# Calculated electron affinity, minimum direct gap and ionisation energy for films with (001) faces

Below are 8 films with (001) faces. For each one, the table shows the electron affinity, minimum direct gap and ionisation energy that come out of our PBE calculations in GPAW. The geometry comes from another method: we relax each crystal structure with r2SCAN before computing anything else.

<table>
<tr><th>crystal</th><th>crystal structure</th><th>film</th><th>electron affinity (eV)</th><th>minimum direct gap (eV)</th><th>ionisation energy (eV)</th></tr>
<tr><td>NaH(001)</td><td>rock salt</td><td>21.5 Å</td><td>0.835</td><td>3.85</td><td>4.18</td></tr>
<tr><td>MgS(001)</td><td>rock salt</td><td>10.4 Å</td><td>2.602</td><td>3.31</td><td>5.56</td></tr>
<tr><td>InCl(001)</td><td>Cmcm</td><td>9.0 Å</td><td>3.289</td><td>2.06</td><td>5.24</td></tr>
<tr><td>ZrGeO4(001)</td><td>I4_1/a</td><td>10.5 Å</td><td>3.575</td><td>3.92</td><td>7.45</td></tr>
<tr><td>SnSe(001)</td><td>rock salt</td><td>15.0 Å</td><td>3.706</td><td>0.17</td><td>3.85</td></tr>
<tr><td>CsI3(001)</td><td>Pnma</td><td>10.1 Å</td><td>3.985</td><td>1.94</td><td>5.91</td></tr>
<tr><td>InAs(001)</td><td>Pa-3</td><td>11.1 Å</td><td>4.369</td><td>0.38</td><td>4.75</td></tr>
<tr><td>TaNO(001)</td><td>P2_1/c</td><td>5.2 Å</td><td>4.723</td><td>1.81</td><td>6.49</td></tr>
</table>

Of all these crystals, SnSe(001) shows the smallest minimum direct gap at 0.17 eV, while ZrGeO4(001) reaches 3.92 eV, the largest minimum direct gap here. When the electron affinity goes up, the minimum direct gap mostly goes down. One exception shows up with ZrGeO4(001) and MgS(001): ZrGeO4(001) has the larger electron affinity (3.575 eV against 2.602 eV), and still its minimum direct gap is larger, 3.92 eV against 3.31 eV.